A computational survey of maximum atomic spin moment and degree of spin polarisation near the Fermi level in crystals that contain calcium

I calculated the maximum atomic spin moment and degree of spin polarisation near the Fermi level of 6 crystals that contain calcium with revTPSS in VASP 6.6.1 and list the results in the table below. The geometries come from an earlier relaxation with PBEsol, not from the method used for the properties.

| crystal | structure | max. spin moment of an atom (μB) | degree of spin polarisation (%) |
|---|---|---|---|
| BaCaVO4 | I4mm | 0.8 | 86 |
| CaHfFe2O6 | R32 | 2.6 | 71 |
| SrCaVO4 | I4mm | 0.8 | 84 |
| CaVPbO4 | I4mm | 0.9 | 85 |
| CaRuO3 | I4/mcm | 0.3 | 38 |
| Ba2CaOsO6 | Fm-3m | 1.3 | 84 |

In these data, knowing the maximum atomic spin moment of a crystal says little about its degree of spin polarisation near the Fermi level.